# The maximum gap near the Fermi level and change in volume per atom of barium-doped crystals

The following table gives the maximum gap near the Fermi level and change in volume per atom of 12 barium-doped crystals. Every value in it was calculated with PBEsol in Quantum ESPRESSO 7.5.

| crystal | crystal structure | defect | max. gap near the Fermi level (eV) | change in volume (%) |
|---|---|---|---|---|
| K3GaO3 | C2/m | Ba-doped, cell of 28 atoms | 2.5 | 3.57 |
| RbI | CsCl type | Ba-doped, cell of 32 atoms | 3.4 | -0.34 |
| CsCdF3 | cubic perovskite | Ba-doped, cell of 40 atoms | 3.1 | 0.96 |
| Rb2Ca2SbAs | P4mm | Ba-doped, +1.5% biaxial strain in the (001) plane, cell of 24 atoms | 1.3 | -0.04 |
| KBe2BO3F2 | R32 | Ba-doped, cell of 36 atoms | 5.8 | 3.41 |
| Cs2ClF | R-3m | Ba-doped, −1.2% biaxial strain in the (0001) plane, cell of 28 atoms | 4.9 | -0.66 |
| NaLiNb2O6 | R3 | Ba-doped, cell of 40 atoms | 2.5 | 4.54 |
| Y2Sc2AlN5 | R3m | Ba-doped, cell of 30 atoms | 0.6 | 9.05 |
| CaHF | half-Heusler | Ba-doped, cell of 24 atoms | 4.0 | 6.24 |
| SrTiO3 | cubic perovskite | Ba-doped, cell of 40 atoms | 1.8 | 0.86 |
| Y2TaNbO8 | C2 | Ba-doped, cell of 24 atoms | 3.6 | 6.21 |
| Mg2C3 | Pnnm | Ba-doped, cell of 30 atoms | 1.3 | 6.05 |

A plot of maximum gap near the Fermi level against change in volume per atom for these crystals would show no clear trend. If we sort the table by change in volume per atom, Ba-doped Cs2ClF comes at one end with -0.66 % and Ba-doped Y2Sc2AlN5 at the other with 9.05 %.